Results for crystals of space group P-62m that contain palladium, lattice parameter c and c-axis phonon-limited resistivity at 300 K

The table below gives the lattice parameter c and c-axis phonon-limited resistivity at 300 K of 6 crystals of space group P-62m that contain palladium, all calculated with r2SCAN in the unnamed code.

```
crystal      c (Å)  c-axis phonon-limited resistivity at 300 K (μΩ cm)
Pd2Si        3.472                                                18.0
ScPdSi       3.934                                                22.4
Zr3Al3Ag2Pd  4.156                                                27.1
Al2Pd        2.985                                                25.0
Pd5Mo        4.460                                                44.3
Zr3Al3Cu2Pd  4.049                                                24.6
```

The c-axis phonon-limited resistivity at 300 K is highest for Pd5Mo (44.3 μΩ cm) and lowest for Pd2Si (18.0 μΩ cm). Crystals with a larger lattice parameter c mostly have a higher c-axis phonon-limited resistivity at 300 K as well, though not without exceptions. Compare ScPdSi with Al2Pd: lattice parameter c 3.934 Å against 2.985 Å, c-axis phonon-limited resistivity at 300 K 22.4 μΩ cm against 25.0 μΩ cm. The lattice parameter c of ScPdSi is larger, and still its c-axis phonon-limited resistivity at 300 K is lower.